**Computed values of maximum shift of a host atom, density of states near the Fermi level, outward shift of the neighbours and defect formation energy for carbon vacancies**

For 9 carbon vacancies, the table gives the maximum shift of a host atom, density of states near the Fermi level, outward shift of the neighbours and defect formation energy as calculated with LDA in VASP.

<table>
<tr><th>crystal</th><th>crystal structure</th><th>defect</th><th>max. shift of a host atom (Å)</th><th>DOS within 0.4 eV of the Fermi level (states/eV per atom)</th><th>mean outward shift of neighbours (Å)</th><th>defect formation energy (eV)</th></tr>
<tr><td>NbSiC2</td><td>P3m1</td><td>C vacancy (next to 4 Nb), cell of 31 atoms</td><td>0.3</td><td>0.264</td><td>-0.197</td><td>0.31</td></tr>
<tr><td>ScZr2C3</td><td>I4/mmm</td><td>C vacancy (next to 4 Sc and 2 Zr), cell of 29 atoms</td><td>0.1</td><td>0.295</td><td>0.133</td><td>-0.73</td></tr>
<tr><td>HfTiC2</td><td>R-3m</td><td>C vacancy, cell of 27 atoms</td><td>0.1</td><td>0.212</td><td>0.087</td><td>1.09</td></tr>
<tr><td>HfNbCN</td><td>R3m</td><td>C vacancy, cell of 27 atoms</td><td>0.1</td><td>0.353</td><td>0.096</td><td>1.57</td></tr>
<tr><td>TaNbC2</td><td>P-6m2</td><td>C vacancy (next to 2 Nb and 3 Ta), cell of 31 atoms</td><td>0.1</td><td>0.393</td><td>0.002</td><td>1.78</td></tr>
<tr><td>HfTi2CN2</td><td>P-3m1</td><td>C vacancy, cell of 23 atoms</td><td>0.1</td><td>0.332</td><td>0.094</td><td>1.23</td></tr>
<tr><td>Ta3Nb2C5</td><td>C2/m</td><td>C vacancy (site 1 of 3), cell of 29 atoms</td><td>0.1</td><td>0.348</td><td>0.078</td><td>0.38</td></tr>
<tr><td>Ti3CN2</td><td>P2_1/m</td><td>C vacancy, cell of 23 atoms</td><td>0.1</td><td>0.368</td><td>0.074</td><td>1.06</td></tr>
<tr><td>TaNbC</td><td>P2/m</td><td>C vacancy (next to 4 Nb and 2 Ta), cell of 23 atoms</td><td>0.1</td><td>0.550</td><td>0.040</td><td>3.07</td></tr>
</table>

With 3.07 eV, the C vacancy in TaNbC has the highest defect formation energy of all, while the defect formation energy of the C vacancy in ScZr2C3, -0.73 eV, is the lowest in the table. The defect formation energy and the density of states near the Fermi level mostly rise together: crystals with a higher defect formation energy usually show a higher density of states near the Fermi level.

The C vacancy in HfTiC2 and the C vacancy in ScZr2C3 go against this tendency: the C vacancy in HfTiC2 has the higher defect formation energy of the two (1.09 eV against -0.73 eV), yet its density of states near the Fermi level, 0.212 states/eV per atom, is lower than that of the C vacancy in ScZr2C3, 0.295 states/eV per atom. The C vacancy in HfTi2CN2 and the C vacancy in Ti3CN2 form a second exception: the C vacancy in HfTi2CN2 has the higher defect formation energy (1.23 eV against 1.06 eV), yet its density of states near the Fermi level is lower (0.332 states/eV per atom against 0.368 states/eV per atom). Averaged over the 3 crystals that contain tantalum, the defect formation energy is 1.74 eV. Over the remaining crystals it is 0.76 eV. The defect energies apply to neutral defects, with atoms exchanged with the pure elements.